## Maximum zone-centre phonon frequency without LO shift, Poisson's ratio and transverse speed of sound across crystals of space group Immm

Table below has 14 crystals of space group Immm. Columns: maximum zone-centre phonon frequency without LO shift, Poisson's ratio and transverse speed of sound. All values calculated with PBEsol in the unnamed code.

```
crystal	max. phonon at Γ, no LO shift (cm⁻¹)	Poisson's ratio	transverse speed of sound (km/s)
PdW2B2	802.49	0.305	3.1
Ti3CN2	661.58	0.211	6.2
Hf3CN2	617.13	0.220	3.7
Zr3CN2	581.55	0.228	4.9
Nb2CoSi2	489.78	0.244	4.4
Zr2AlSi2	440.64	0.249	4.0
NbWSi2	404.03	0.329	2.9
AlMo3	373.99	0.302	3.5
VMo3	288.78	0.310	3.5
NbMo3	269.03	0.310	3.3
Rh2Ru	226.83	0.239	4.0
Mg2SnTe3	205.02	0.266	2.2
Pb3SeS2	203.21	0.269	2.0
VAu2	202.88	0.370	1.8
```

Transverse speed of sound and Poisson's ratio tend to move in opposite directions here. There are exceptions. One case that does not fit: VMo3 against Mg2SnTe3. The transverse speed of sound of VMo3 is higher (3.5 km/s against 2.2 km/s). Its Poisson's ratio is higher (0.310 against 0.266).